Distance to the site's neighbours and maximum gap near the Fermi level of vanadium-doped crystals

Each row of the table is one of 9 vanadium-doped crystals. The columns give the distance to the site's neighbours and maximum gap near the Fermi level from PBEsol calculations. VASP was used for all of them.

```
crystal,crystal structure,defect,mean distance to neighbours (Å),max. gap near the Fermi level (eV)
Zr3GeO8,I-42m,"V-doped, cell of 24 atoms",2.108,1.12
Li2ZrMoO6,R3,"V-doped, cell of 40 atoms",1.904,2.97
Al2SiO5,P-1,"V-doped, cell of 32 atoms",1.778,2.99
SrSnO3,R-3,"V-doped, cell of 30 atoms",1.973,1.91
HfTi3O8,P2/m,"V-doped, cell of 24 atoms",1.944,1.21
W3MoO12,Pmm2,"V-doped, cell of 32 atoms",1.822,0.41
ZrSeS2,–,"V-doped, sheet, cell of 32 atoms",2.558,0.31
BPO4,I-4,"V-doped, cell of 30 atoms",1.705,3.41
TaNbO5,Immm,"V-doped, cell of 28 atoms",1.935,1.52
```

The maximum gap near the Fermi level and the distance to the site's neighbours tend to move in opposite directions. A larger maximum gap near the Fermi level mostly comes with a smaller distance to the site's neighbours. An exception appears with V-doped SrSnO3 and V-doped W3MoO12. Of the two, V-doped SrSnO3 has the larger maximum gap near the Fermi level: 1.91 eV versus 0.41 eV. Its distance to the site's neighbours, however, is larger: 1.973 Å versus 1.822 Å. The distance to the site's neighbours is largest for V-doped ZrSeS2 (2.558 Å). It is smallest for V-doped BPO4 (1.705 Å).